The surface energy and density of states near the Fermi level of films that contain copper

Calculations with VASP 6.6.1 at the PBEsol level furnish the surface energy and density of states near the Fermi level of the 10 films that contain copper collected in the following table.

<table>
<tr><th>crystal</th><th>crystal structure</th><th>film</th><th>surface energy (J/m²)</th><th>DOS within 0.2 eV of the Fermi level (states/eV per atom)</th></tr>
<tr><td>NiCu(100)</td><td>C2/m</td><td>12.1 Å</td><td>2.0</td><td>1.1</td></tr>
<tr><td>Ni3Cu(111)</td><td>Cu3Au type</td><td>4.0 Å</td><td>2.1</td><td>1.4</td></tr>
<tr><td>CuAu(100)</td><td>Pmmn</td><td>7.0 Å</td><td>1.5</td><td>0.3</td></tr>
<tr><td>AlCuAg(010)</td><td>Imm2</td><td>4.8 Å</td><td>1.5</td><td>0.4</td></tr>
<tr><td>TiAl2Cu(100)</td><td>Pmn2_1</td><td>4.1 Å</td><td>1.7</td><td>0.9</td></tr>
<tr><td>NiCuO4(110)</td><td>Imma</td><td>7.9 Å</td><td>0.9</td><td>0.6</td></tr>
<tr><td>CoCu3Sn4(10-10)</td><td>P-3m1</td><td>10.4 Å</td><td>1.1</td><td>0.6</td></tr>
<tr><td>CoCu(11-20)</td><td>WC type</td><td>6.1 Å</td><td>2.3</td><td>1.1</td></tr>
<tr><td>MgCu2O3(100)</td><td>Pmmn</td><td>6.0 Å</td><td>1.0</td><td>0.8</td></tr>
<tr><td>CuAgRu(100)</td><td>I4mm</td><td>3.9 Å</td><td>1.8</td><td>1.3</td></tr>
</table>

- A higher density of states near the Fermi level tends to accompany a higher surface energy in this table.
- Compare NiCuO4(110) with CuAu(100): the density of states near the Fermi level is higher for NiCuO4(110) (0.6 states/eV per atom, against 0.3 states/eV per atom), whereas the surface energy is lower (0.9 J/m², against 1.5 J/m²).
- Likewise, MgCu2O3(100) has a higher density of states near the Fermi level than AlCuAg(010) (0.8 states/eV per atom and 0.4 states/eV per atom respectively), but the surface energy of MgCu2O3(100), at 1.0 J/m², is lower than that of AlCuAg(010), at 1.5 J/m².
- No crystal in the table exceeds Ni3Cu(111) in density of states near the Fermi level (1.4 states/eV per atom), and none falls below CuAu(100) (0.3 states/eV per atom).